## A table of mean nearest-neighbour distance, electron affinity and minimum direct gap for films with (10-10) faces that contain oxygen

Let me start with what is in the table: 10 films with (10-10) faces that contain oxygen and their mean nearest-neighbour distance, electron affinity and minimum direct gap, each value from a VASP calculation with PBE.

```
crystal            crystal structure                     film  mean nearest-neighbour distance (Å)  electron affinity (eV)  minimum direct gap (eV)
SiO2(10-10)                      R32                    4.6 Å                               1.6166                   3.403                     3.69
Li3Al2GaO6(10-10)               P31m                    4.6 Å                               1.7729                   3.772                     2.23
MgO(10-10)                  wurtzite                    5.7 Å                               1.9040                   2.668                     3.03
ZnO(10-10)                  wurtzite                    8.5 Å                               1.9287                   4.785                     1.03
AlInO3(10-10)               P6_3/mmc                   11.4 Å                               1.9289                   4.367                     1.31
Mg5ZnO6(10-10)                  P31m                   14.9 Å                               1.9630                   2.806                     2.74
Zn3CdO4(10-10)                     –  11 Å, Cd at the surface                               2.0027                   4.632                     0.37
Zn3S2O(10-10)                      –   10 Å, O at the surface                               2.1415                   4.072                     1.60
NaInO2(10-10)                   R-3m                    5.7 Å                               2.1428                   5.049                     0.69
Zn4S3O(10-10)                      –   13 Å, O at the surface                               2.1955                   3.987                     1.60
```

Nothing in the table has an electron affinity above that of NaInO2(10-10), 5.049 eV, or below that of MgO(10-10), 2.668 eV. On the whole, minimum direct gap and electron affinity pull in opposite directions, in the sense that crystals whose minimum direct gap is larger mostly have a smaller electron affinity. Not every pair fits. With 3.69 eV, SiO2(10-10) has a larger minimum direct gap than MgO(10-10) (3.03 eV), and still its electron affinity of 3.403 eV is larger than that of MgO(10-10), 2.668 eV.